**Calculated minimum direct gap, minimum optical phonon frequency and Young's modulus of crystals of space group R3m**

For 6 crystals of space group R3m, the minimum direct gap, minimum optical phonon frequency and Young's modulus were calculated with optB88-vdW using SIESTA 5.4.2, and the results are collected below.

| crystal | minimum direct gap (eV) | min. optical phonon at Γ (cm⁻¹) | Young's modulus (GPa) |
|---|---|---|---|
| GaBN2 | 3.3 | 258.17 | 316 |
| AlBP2 | 1.5 | 137.90 | 172 |
| Zn4TeSe3 | 0.4 | 24.67 | 58 |
| InBSbP | 0.6 | 64.21 | 106 |
| GaInS2 | 0.7 | 51.23 | 44 |
| GaBAsP | 1.1 | 98.52 | 163 |

The Young's modulus is highest for GaBN2, at 316 GPa, and lowest for GaInS2, at 44 GPa. The minimum optical phonon frequency is usually higher where the Young's modulus is higher. Zn4TeSe3 runs against this trend: its Young's modulus is higher than that of GaInS2 (58 GPa against 44 GPa), yet its minimum optical phonon frequency is lower (24.67 cm⁻¹ against 51.23 cm⁻¹).